### Worked example on crystals of space group P3m1: effective hole mass and elastic constant C13

The table below listed the effective hole mass and elastic constant C13 of 6 crystals of space group P3m1, all calculated with PBEsol in the unnamed plane-wave code.

| crystal | hole mass (mₑ) | C13 (GPa) |
|---|---|---|
| SiPbC2 | 0.318 | 60.75 |
| Zn2CdHgS4 | 0.312 | 47.13 |
| ScIn3N4 | 0.312 | 97.76 |
| MgZn3Te2Se2 | 0.268 | 31.17 |
| Al2Ga4As3P3 | 0.226 | 34.75 |
| MgCd5Te3Se3 | 0.184 | 30.86 |

Of all entries, ScIn3N4 had the highest elastic constant C13 (97.76 GPa) and MgCd5Te3Se3 the lowest elastic constant C13 (30.86 GPa). As a rule, though not without exceptions, the crystals with the larger effective hole mass were also those with the higher elastic constant C13. One exception was SiPbC2. Its effective hole mass of 0.318 mₑ was larger than the 0.312 mₑ of ScIn3N4, but its elastic constant C13 of 60.75 GPa was lower than the 97.76 GPa of ScIn3N4. Calculations of this kind did not show whether all of these crystals can be made, and some of them exist only on paper.